# Computed maximum zone-centre phonon frequency without LO shift, band gap and mean nearest-neighbour distance for crystals that contain cadmium

The table lists the maximum zone-centre phonon frequency without LO shift, band gap and mean nearest-neighbour distance of 12 crystals that contain cadmium, calculated with PBEsol in the unnamed code.

| crystal | max. phonon at Γ, no LO shift (cm⁻¹) | band gap (eV) | mean nearest-neighbour distance (Å) |
|---|---|---|---|
| SrCd2Ag (P4/mmm) | 118.0 | 0.00 | 3.0419 |
| Mn2Cd3Te5 (R-3m) | 165.7 | 0.00 | 2.8801 |
| YCdPd (P-62m) | 177.4 | 0.00 | 2.8401 |
| CdPtTeSe (P4/mmm) | 179.4 | 0.00 | 2.7642 |
| Zn2CdHgTe4 (R3m) | 184.4 | 0.22 | 2.6900 |
| Cd5HgS6 (P3m1) | 294.1 | 0.61 | 2.5240 |
| ZnCd3S4 (I-42m) | 302.2 | 1.19 | 2.4014 |
| CdCu2SnSe3S (Cm) | 305.0 | 0.00 | 2.3720 |
| Mg5CdS6 (C2/m) | 333.1 | 1.98 | 2.5848 |
| LiAlCd2Se4 (I-42m) | 352.0 | 1.63 | 2.4748 |
| CdP2 (Pna2_1) | 459.5 | 1.34 | 2.2906 |
| BeCdSi2As4 (I-4) | 478.0 | 1.05 | 2.3416 |

Among these crystals, BeCdSi2As4 has the highest maximum zone-centre phonon frequency without LO shift (478.0 cm⁻¹) and SrCd2Ag the lowest maximum zone-centre phonon frequency without LO shift (118.0 cm⁻¹). Mean nearest-neighbour distance and maximum zone-centre phonon frequency without LO shift are negatively correlated in this set: crystals whose mean nearest-neighbour distance is larger mostly have a lower maximum zone-centre phonon frequency without LO shift. One exception concerns Mg5CdS6 and ZnCd3S4. The mean nearest-neighbour distance is larger for Mg5CdS6 (2.5848 Å) than for ZnCd3S4 (2.4014 Å), whereas the maximum zone-centre phonon frequency without LO shift is higher for Mg5CdS6 (333.1 cm⁻¹) than for ZnCd3S4 (302.2 cm⁻¹). The 3 crystals that contain tellurium have a mean maximum zone-centre phonon frequency without LO shift of 176.5 cm⁻¹, compared with 313.3 cm⁻¹ for the others.

Calculations such as these cannot establish that every crystal listed can be made. Some of them exist only on paper.